Below are the densities of states near the Fermi level of 9 crystals that contain mercury. None of these numbers are measured. They come from WC calculations done in GPAW. The atomic positions and cell shapes were taken from a prior PBEsol relaxation. Unlike the other columns, the mean atomic mass does not depend on the calculations. It is given by the formula.

```
crystal,structure,mean atomic mass (u),DOS within 0.2 eV of the Fermi level (states/eV per atom)
HgOs4Pb,P-6m2,194.78,1.531
Hg2BiI,P3m1,184.26,0.419
NaHg2,cubic Laves,141.39,0.363
MnHgTe2,P-3m1,127.68,0.493
Hg2GeSnSb3P,P1,123.60,0.054
HgGeTeS,P4/mmm,108.22,0.254
ZnHgTeS,P4/mmm,106.41,0.322
Ag2HgSiTeSe3,Cm,101.12,0.064
CaHgH3,R3c,48.74,0.184
```

- On the whole, the mean atomic mass rises along with the density of states near the Fermi level: where the density of states near the Fermi level is higher, the mean atomic mass is usually higher too.
- An example that does not fit is ZnHgTeS against Hg2GeSnSb3P: 0.322 states/eV per atom against 0.054 states/eV per atom in density of states near the Fermi level, but 106.41 u against 123.60 u in mean atomic mass, so the mean atomic mass of ZnHgTeS is lower.
- Of all the entries, HgOs4Pb comes out with the highest density of states near the Fermi level (1.531 states/eV per atom) and Hg2GeSnSb3P with the lowest (0.054 states/eV per atom).